**Crystals that contain oxygen: maximum atomic spin moments**

For 16 crystals that contain oxygen, the maximum atomic spin moments were calculated with LDA using Quantum ESPRESSO, and the results are collected below. The structures used here come from an earlier relaxation with PBEsol. The column for the mean atomic mass is taken from the formula rather than from the calculations.

| crystal | mean atomic mass (u) | max. spin moment of an atom (μB) |
|---|---|---|
| SrZrRuPbO6 (I-4) | 58.31 | 1.007 |
| CrNiO4 (Cmcm) | 29.11 | 1.250 |
| AlFe2O4 (spinel) | 28.95 | 3.622 |
| RuPbO4 (Cmmm) | 62.04 | 0.828 |
| BaZrFe2O6 (P4/mmm) | 43.62 | 1.900 |
| Zr2Ni3Pb2O8 (I4/mmm) | 60.06 | 0.002 |
| Li2FeO3 (Cmc2_1) | 19.62 | 2.356 |
| Na2FeO3 (Cmc2_1) | 24.97 | 2.320 |
| La2AlFeO6 (Fm-3m) | 45.66 | 0.810 |
| ZnCd2CuGe2O8 (Pm) | 44.79 | 0.572 |
| Cr2CuO4 (spinel) | 33.08 | 2.137 |
| KCr3O8 (C2/m) | 26.92 | 1.706 |
| Ca2TiMnO6 (P4/mmm) | 27.90 | 2.256 |
| Sr2NiWO6 (Fm-3m) | 51.38 | 1.562 |
| Li4NiRu3O8 (R-3m) | 32.35 | 1.473 |
| Cu3O4 (Fd-3m) | 36.38 | 0.205 |

The maximum atomic spin moment ranges from 0.002 μB for Zr2Ni3Pb2O8 up to 3.622 μB for AlFe2O4. The mean atomic mass mostly falls as the maximum atomic spin moment rises.

It does not hold for SrZrRuPbO6 and Cu3O4. Here the crystal with the larger maximum atomic spin moment, SrZrRuPbO6 (1.007 μB against 0.205 μB), is also the one whose mean atomic mass is higher (58.31 u against 36.38 u). On average, the maximum atomic spin moment comes to 0.612 μB for the 3 crystals that contain lead and to 1.705 μB for the remaining ones.